For 10 crystals of space group R-3m that contain sulfur, the table gives the density, maximum atomic spin moment, mean nearest-neighbour distance and formation energy. These are calculated values, obtained with PBE in VASP.

```json
[
  {"crystal": "MoSn3S8", "density (g/cm³)": 4.1, "max. spin moment of an atom (μB)": 1.29, "mean nearest-neighbour distance (Å)": 2.5112, "formation energy (eV/atom)": -0.3500},
  {"crystal": "Fe3Co3S8", "density (g/cm³)": 4.9, "max. spin moment of an atom (μB)": 1.49, "mean nearest-neighbour distance (Å)": 2.1631, "formation energy (eV/atom)": -0.4151},
  {"crystal": "VSn3S8", "density (g/cm³)": 3.9, "max. spin moment of an atom (μB)": 0.92, "mean nearest-neighbour distance (Å)": 2.4896, "formation energy (eV/atom)": -0.4175},
  {"crystal": "Fe2SO", "density (g/cm³)": 5.7, "max. spin moment of an atom (μB)": 3.09, "mean nearest-neighbour distance (Å)": 2.2362, "formation energy (eV/atom)": -0.4668},
  {"crystal": "Ta3Fe3S8", "density (g/cm³)": 6.4, "max. spin moment of an atom (μB)": 2.55, "mean nearest-neighbour distance (Å)": 2.2867, "formation energy (eV/atom)": -0.6196},
  {"crystal": "Mn2SO", "density (g/cm³)": 4.8, "max. spin moment of an atom (μB)": 4.15, "mean nearest-neighbour distance (Å)": 2.3285, "formation energy (eV/atom)": -0.8677},
  {"crystal": "NaCrS2", "density (g/cm³)": 3.2, "max. spin moment of an atom (μB)": 2.93, "mean nearest-neighbour distance (Å)": 2.5395, "formation energy (eV/atom)": -0.9508},
  {"crystal": "Mg6CuS7", "density (g/cm³)": 3.0, "max. spin moment of an atom (μB)": 0.32, "mean nearest-neighbour distance (Å)": 2.5848, "formation energy (eV/atom)": -1.1912},
  {"crystal": "NaDyS2", "density (g/cm³)": 4.5, "max. spin moment of an atom (μB)": 4.75, "mean nearest-neighbour distance (Å)": 2.8012, "formation energy (eV/atom)": -1.7908},
  {"crystal": "KDyS2", "density (g/cm³)": 4.2, "max. spin moment of an atom (μB)": 4.75, "mean nearest-neighbour distance (Å)": 2.8850, "formation energy (eV/atom)": -1.8268}
]
```

If we compare two crystals, the one with the higher formation energy will in most cases have the smaller mean nearest-neighbour distance. One exception: MoSn3S8 has a higher formation energy than Fe2SO (-0.3500 eV/atom against -0.4668 eV/atom), while its mean nearest-neighbour distance is larger (2.5112 Å against 2.2362 Å). The same kind of exception appears with VSn3S8 and Ta3Fe3S8. Here VSn3S8 is the one with the higher formation energy, -0.4175 eV/atom as opposed to -0.6196 eV/atom, yet the mean nearest-neighbour distance of VSn3S8, 2.4896 Å, is larger than the 2.2867 Å found for Ta3Fe3S8. The mean nearest-neighbour distance is largest for KDyS2, at 2.8850 Å, and smallest for Fe3Co3S8, at 2.1631 Å.